Table of basal-plane product of resistivity and mean free path, basal-plane Drude plasma energy, mean nearest-neighbour distance and density for crystals of two elements

For each of the 17 crystals of two elements below, the basal-plane product of resistivity and mean free path, basal-plane Drude plasma energy, mean nearest-neighbour distance and density were calculated with r2SCAN, using VASP 6.6.1.

\begin{tabular}{lrrrrr}
\hline
crystal & structure & basal-plane product of resistivity and mean free path (×10⁻¹⁶ Ω m²) & basal-plane Drude plasma energy (eV) & mean nearest-neighbour distance (Å) & density (g/cm³) \\
\hline
AgAu5 & R32 & 9.239 & 8.27 & 2.89 & 17.23 \\
Au5Pd & R32 & 8.947 & 7.94 & 2.86 & 17.62 \\
PdPt & P4/mmm & 4.224 & 7.79 & 2.77 & 16.57 \\
TiGa2 & I4/mmm & 8.435 & 6.06 & 2.76 & 6.49 \\
Pt2W & I4/mmm & 31.434 & 2.64 & 2.74 & 20.44 \\
PtRh & P4/mmm & 3.479 & 8.87 & 2.74 & 17.02 \\
PdIr & P4/mmm & 5.060 & 7.85 & 2.73 & 17.06 \\
PdRh & P4/mmm & 4.211 & 7.91 & 2.72 & 12.11 \\
RuOs & WC type & 5.803 & 8.20 & 2.66 & 17.57 \\
In2Co & P4/mmm & 8.985 & 5.60 & 2.66 & 8.31 \\
TiGe & P6\_3/mmc & 78.428 & 1.42 & 2.52 & 4.68 \\
PtGe & wurtzite & 18.100 & 4.26 & 2.46 & 12.29 \\
WP & WC type & 12.281 & 5.62 & 2.46 & 12.32 \\
YSi2 & I4/mmm & 17.211 & 5.40 & 2.42 & 3.64 \\
ZrF2 & I4/mmm & 27.978 & 2.33 & 2.32 & 5.64 \\
WC & WC type & 25.454 & 3.27 & 2.20 & 15.66 \\
CsO2 & I4/mmm & 23.870 & 1.34 & 1.88 & 3.96 \\
\hline
\end{tabular}

Crystals with a higher basal-plane Drude plasma energy generally have a smaller basal-plane product of resistivity and mean free path, though not without exception. Compare AgAu5 and PdPt: the basal-plane Drude plasma energy is higher for AgAu5 (8.27 eV as opposed to 7.79 eV), yet the basal-plane product of resistivity and mean free path of AgAu5 is larger, at 9.239 ×10⁻¹⁶ Ω m² against 4.224 ×10⁻¹⁶ Ω m².

In terms of basal-plane Drude plasma energy, PtRh comes top with 8.87 eV and CsO2 bottom with 1.34 eV. Splitting the table, the 4 crystals that contain palladium give a mean basal-plane Drude plasma energy of 7.87 eV, while the others give 4.87 eV.